# Table: maximum zone-centre phonon frequency without LO shift, electronic permittivity, band gap and effective electron mass of crystals that contain caesium

Entries: 7 crystals that contain caesium. Columns: maximum zone-centre phonon frequency without LO shift, electronic permittivity, band gap and effective electron mass, as calculated with PBE in the unnamed plane-wave code.

```
crystal      structure  max. phonon at Γ, no LO shift (cm⁻¹)  electronic relative permittivity  band gap (eV)  electron mass (mₑ)
CsAu         CsCl type                                 47.07                               5.0           1.08                0.27
Cs2RbBr3        I4/mmm                                 81.08                               2.5           4.21                0.39
Cs3Na2Br5       I4/mmm                                144.36                               2.6           3.62                0.41
Cs2RbCl3        I4/mmm                                125.24                               2.3           4.79                0.43
Cs2RbF3         I4/mmm                                187.09                               2.2           5.21                0.45
Cs2Pb2I3Cl3      P-4m2                                193.14                               4.5           1.89                0.51
Cs2SnCl6         Fm-3m                                279.56                               2.7           2.65                0.68
```

The effective electron mass is largest for Cs2SnCl6 and smallest for CsAu, at 0.68 mₑ and 0.27 mₑ. Where the maximum zone-centre phonon frequency without LO shift is higher, the effective electron mass is larger in most cases. The comparison between Cs3Na2Br5 and Cs2RbCl3 breaks the pattern. The maximum zone-centre phonon frequency without LO shift is 144.36 cm⁻¹ for Cs3Na2Br5 and 125.24 cm⁻¹ for Cs2RbCl3, but the effective electron mass of Cs3Na2Br5, 0.41 mₑ, is smaller than the 0.43 mₑ found for Cs2RbCl3.